### Transverse speed of sound, maximum zone-centre phonon frequency without LO shift and product of resistivity and mean free path of crystals that contain germanium

Each row gives one of 8 crystals that contain germanium, with the transverse speed of sound, maximum zone-centre phonon frequency without LO shift and product of resistivity and mean free path calculated with PBEsol in the unnamed plane-wave code.

| crystal | transverse speed of sound (km/s) | max. phonon at Γ, no LO shift (cm⁻¹) | resistivity × mean free path (×10⁻¹⁶ Ω m²) |
|---|---|---|---|
| IrRuSiGe (P4mm) | 2.25 | 395 | 10.1 |
| LiAgGe (P6_3/mmc) | 1.85 | 360 | 11.5 |
| Ni2Ir2SiGe (P4mm) | 2.12 | 437 | 11.5 |
| V2Si3Ge (Amm2) | 4.90 | 382 | 11.9 |
| TaSiGe2 (R-3m) | 2.44 | 270 | 12.3 |
| TiTaGe2 (R-3m) | 2.41 | 286 | 13.4 |
| TaNbGe (P3m1) | 1.88 | 277 | 13.6 |
| TaWSi2Ge2 (Amm2) | 3.83 | 355 | 17.2 |

The product of resistivity and mean free path ranges from 10.1 ×10⁻¹⁶ Ω m² for IrRuSiGe to 17.2 ×10⁻¹⁶ Ω m² for TaWSi2Ge2. In most cases, a crystal with a larger product of resistivity and mean free path has a lower maximum zone-centre phonon frequency without LO shift. TaWSi2Ge2 has a larger product of resistivity and mean free path than TaSiGe2 (17.2 ×10⁻¹⁶ Ω m² against 12.3 ×10⁻¹⁶ Ω m²). Its maximum zone-centre phonon frequency without LO shift, at 355 cm⁻¹, is nevertheless higher than the 270 cm⁻¹ of TaSiGe2.